Calculated defect formation energy, outward shift of the neighbours and maximum shift of a host atom for point defects in crystals that contain molybdenum

Calculations with PBEsol in the unnamed code gave the defect formation energy, outward shift of the neighbours and maximum shift of a host atom of the 13 point defects in crystals that contain molybdenum listed here.

```
crystal      crystal structure                                                     defect  defect formation energy (eV)  mean outward shift of neighbours (Å)  max. shift of a host atom (Å)
W3Mo2                   I4/mmm           Mo-on-W antisite (next to 8 W), cell of 25 atoms                           0.0                                -0.003                           0.00
HfMoN2                   P-6m2                               Mo vacancy, cell of 31 atoms                           0.2                                 0.197                           0.36
Ta3WMo2                   Amm2          Ta-on-Mo antisite (8-fold site), cell of 24 atoms                           0.2                                 0.029                           0.04
OsMo3                    Pm-3n                        Os-on-Mo antisite, cell of 32 atoms                           0.4                                -0.006                           0.03
TaWMo2N4                 P-6m2                         W-on-Mo antisite, cell of 32 atoms                           0.5                                -0.010                           0.02
TaMoN2                   P-3m1          Mo-on-Ta antisite (site 1 of 2), cell of 32 atoms                           0.9                                 0.003                           0.04
WMo2Si6                   C222  Si vacancy (next to 2 Mo, 5 Si and 3 W), cell of 35 atoms                           1.6                                -0.059                           0.18
Re3MoTe4S4                 R3m                         S-on-Re antisite, cell of 48 atoms                           2.8                                -0.214                           0.26
WMoSi3Ge                  Amm2                        Mo-on-Ge antisite, cell of 36 atoms                           3.0                                 0.002                           0.03
Ru7Mo                     Cmm2                 Ru vacancy (site 4 of 4), cell of 31 atoms                           3.5                                -0.010                           0.04
Mo3Si5Ge                  Fmm2       Mo vacancy (next to 1 Ge and 9 Si), cell of 26 atoms                           3.9                                -0.024                           0.10
ReW2MoS8                     –                   S-on-W antisite, sheet, cell of 36 atoms                           3.9                                 0.042                           0.22
Ba3SrMo4O16                 P1                 O vacancy (site 7 of 16), cell of 23 atoms                           5.2                                 0.103                           0.30
```

The outward shift of the neighbours ranged from -0.214 Å for the S-on-Re antisite in Re3MoTe4S4 to 0.197 Å for the Mo vacancy in HfMoN2. No clear relation between the outward shift of the neighbours and the maximum shift of a host atom appeared in this table.

All defects were neutral. Their energies referred to atoms exchanged with the pure elements.